Here we look at 10 crystals that contain lutetium. For each of them the table gives the elastic constant C12, formation energy, elastic constant C11 and Debye temperature, calculated with SevenNet-0 in SevenNet 0.13.0.

<table>
<tr><th>crystal</th><th>C12 (GPa)</th><th>formation energy (eV/atom)</th><th>C11 (GPa)</th><th>elastic Debye temperature (K)</th></tr>
<tr><td>LuGaIn2 (P4/mmm)</td><td>47</td><td>-0.38</td><td>68.25</td><td>134.8</td></tr>
<tr><td>LuScTe2 (R-3m)</td><td>33</td><td>-1.17</td><td>86.08</td><td>179.9</td></tr>
<tr><td>Lu3InS4 (Pm-3m)</td><td>36</td><td>-1.46</td><td>166.35</td><td>190.7</td></tr>
<tr><td>LaLuPCl (R3m)</td><td>43</td><td>-1.69</td><td>92.23</td><td>215.2</td></tr>
<tr><td>La2LuY3O9 (P3m1)</td><td>138</td><td>-3.50</td><td>200.88</td><td>276.1</td></tr>
<tr><td>LaLuRh6B4 (P6/mmm)</td><td>154</td><td>-0.71</td><td>288.37</td><td>360.2</td></tr>
<tr><td>LuCuO3 (cubic perovskite)</td><td>109</td><td>-1.72</td><td>354.05</td><td>463.4</td></tr>
<tr><td>Lu2Zr2O7 (Fd-3m)</td><td>104</td><td>-3.43</td><td>314.20</td><td>473.0</td></tr>
<tr><td>LuYSc2O6 (R3)</td><td>114</td><td>-3.53</td><td>276.86</td><td>486.7</td></tr>
<tr><td>LuScAl2O6 (P4/mmm)</td><td>128</td><td>-3.03</td><td>407.54</td><td>634.1</td></tr>
</table>

Of all the crystals listed, LuGaIn2 has the highest formation energy, at -0.38 eV/atom. The lowest formation energy belongs to LuYSc2O6, at -3.53 eV/atom. If we compare the formation energy with the Debye temperature, we see a general tendency for a higher formation energy to come with a lower Debye temperature.

We should not read too much into this tendency. For LaLuRh6B4 the formation energy is -0.71 eV/atom and for Lu3InS4 it is -1.46 eV/atom, so LaLuRh6B4 has the higher formation energy. Its Debye temperature, however, is higher, at 360.2 K against 190.7 K. Among the crystals, 5 contain oxygen. Their mean formation energy is -3.04 eV/atom, against -1.08 eV/atom for the other crystals. A similar formation energy does not mean a similar Debye temperature. LaLuPCl (-1.69 eV/atom) and LuCuO3 (-1.72 eV/atom) show this, with Debye temperatures of 215.2 K and 463.4 K.